### Band gap and volume per atom of crystals that contain titanium

Below are 8 crystals that contain titanium. For each, the band gap and volume per atom are given. The values come from PBE calculations in SIESTA.

| crystal | band gap (eV) | volume per atom (Å³) |
|---|---|---|
| Ti3VSi4 (Pmmm) | 0.00 | 14.3 |
| TiBrCl (P4/nmm) | 0.85 | 22.5 |
| Hf3TiO8 (P2/m) | 2.22 | 12.2 |
| HfTiB2 (Pmc2_1) | 0.00 | 11.9 |
| Ti2Ag (I4/mmm) | 0.00 | 17.4 |
| Hf3TiO8 (P-43m) | 3.35 | 11.0 |
| TiO2 (C2/c) | 3.49 | 16.4 |
| Ba3Ti2TaO9 (P4/mmm) | 0.00 | 13.4 |

Sorting by band gap gives no clear order in the volume per atom. Of the crystals listed, 4 contain oxygen. Mean band gap: 2.27 eV. Mean for the remainder: 0.21 eV.